**Longitudinal speed of sound and shear modulus of crystals that contain vanadium**

Listed here are 9 crystals that contain vanadium with their longitudinal speed of sound and shear modulus, calculated at the MACE-MPA-0 level using MACE.

| crystal | longitudinal speed of sound (km/s) | shear modulus (GPa) |
|---|---|---|
| VCdO3 (Cmcm) | 4.9 | 11.13 |
| V2Ni6Si3Ge (P3m1) | 5.5 | 35.06 |
| VGaC2 (P6_3mc) | 7.1 | 61.48 |
| Hf2VMoO8 (Cmm2) | 6.4 | 79.70 |
| Hf3V2N5 (Immm) | 5.8 | 108.07 |
| TaNb2VC2N2 (Pm) | 7.2 | 110.25 |
| Ta2V2CN3 (Fmm2) | 6.5 | 116.85 |
| Zr2VCN2 (I4mm) | 8.0 | 133.67 |
| VWSi4 (I4_1/amd) | 7.8 | 152.71 |

Crystals with a higher shear modulus mostly have a higher longitudinal speed of sound as well. Compared with VGaC2, Hf3V2N5 has a higher shear modulus, 108.07 GPa against 61.48 GPa. Its longitudinal speed of sound, however, is lower: 5.8 km/s for Hf3V2N5 and 7.1 km/s for VGaC2. Taking the 4 crystals that contain carbon as a group, I obtain a mean longitudinal speed of sound of 7.2 km/s, against 6.1 km/s for all other entries. Of the crystals in the table, Zr2VCN2 has the highest longitudinal speed of sound (8.0 km/s) and VCdO3 the lowest (4.9 km/s).